### Poisson's ratio, longitudinal speed of sound, mean nearest-neighbour distance and transverse speed of sound of crystals of space group Fmm2

This entry covers 18 crystals of space group Fmm2. Their Poisson's ratio, longitudinal speed of sound, mean nearest-neighbour distance and transverse speed of sound come from MACE-MPA-0 calculations run in MACE.

<table>
<tr><th>crystal</th><th>Poisson's ratio</th><th>longitudinal speed of sound (km/s)</th><th>mean nearest-neighbour distance (Å)</th><th>transverse speed of sound (km/s)</th></tr>
<tr><td>W3Si4Ge2</td><td>0.226</td><td>6.7</td><td>2.6089</td><td>4.0</td></tr>
<tr><td>W3Si5Ge</td><td>0.231</td><td>7.3</td><td>2.6049</td><td>4.3</td></tr>
<tr><td>MnCoNi2B2</td><td>0.270</td><td>6.5</td><td>2.1252</td><td>3.7</td></tr>
<tr><td>Hf4TaNb2VN8</td><td>0.272</td><td>6.4</td><td>2.2105</td><td>3.6</td></tr>
<tr><td>WMo3N4</td><td>0.282</td><td>8.0</td><td>2.1691</td><td>4.4</td></tr>
<tr><td>Ti3MoSi2</td><td>0.286</td><td>7.6</td><td>2.5587</td><td>4.1</td></tr>
<tr><td>FeCoNi2B2</td><td>0.294</td><td>7.1</td><td>2.1328</td><td>3.8</td></tr>
<tr><td>Na4Mg2Se3S</td><td>0.300</td><td>4.1</td><td>2.7124</td><td>2.2</td></tr>
<tr><td>CoNi3B2</td><td>0.314</td><td>6.9</td><td>2.1221</td><td>3.6</td></tr>
<tr><td>Mg2ZnHgTe2S2</td><td>0.325</td><td>3.7</td><td>2.5356</td><td>1.9</td></tr>
<tr><td>Ti2AlNiCu12</td><td>0.346</td><td>5.1</td><td>2.5499</td><td>2.5</td></tr>
<tr><td>Al2B2Sb3P</td><td>0.347</td><td>4.9</td><td>2.2321</td><td>2.4</td></tr>
<tr><td>Al8SbAs4PN2</td><td>0.349</td><td>6.0</td><td>2.2834</td><td>2.9</td></tr>
<tr><td>Cu2HgSnSe2S2</td><td>0.350</td><td>3.6</td><td>2.4127</td><td>1.7</td></tr>
<tr><td>GaCd2AgSe2S2</td><td>0.353</td><td>3.7</td><td>2.4611</td><td>1.8</td></tr>
<tr><td>Ga2Ag2TeSe3</td><td>0.353</td><td>3.3</td><td>2.5512</td><td>1.6</td></tr>
<tr><td>Nb2WMo2</td><td>0.358</td><td>5.9</td><td>2.7403</td><td>2.8</td></tr>
<tr><td>Ag2Hg4Pd3</td><td>0.388</td><td>2.9</td><td>2.8612</td><td>1.2</td></tr>
</table>

In general, where the transverse speed of sound is higher, the Poisson's ratio is lower, with some exceptions. Al8SbAs4PN2 and Na4Mg2Se3S go against this: Al8SbAs4PN2 has a transverse speed of sound of 2.9 km/s and Na4Mg2Se3S one of 2.2 km/s, but the Poisson's ratio is 0.349 for Al8SbAs4PN2 and 0.300 for Na4Mg2Se3S, so that of Al8SbAs4PN2 is higher. Averaged over the 3 crystals that contain silicon, the Poisson's ratio is 0.248. For the rest it is 0.327. The highest Poisson's ratio belongs to Ag2Hg4Pd3, and the lowest to W3Si4Ge2.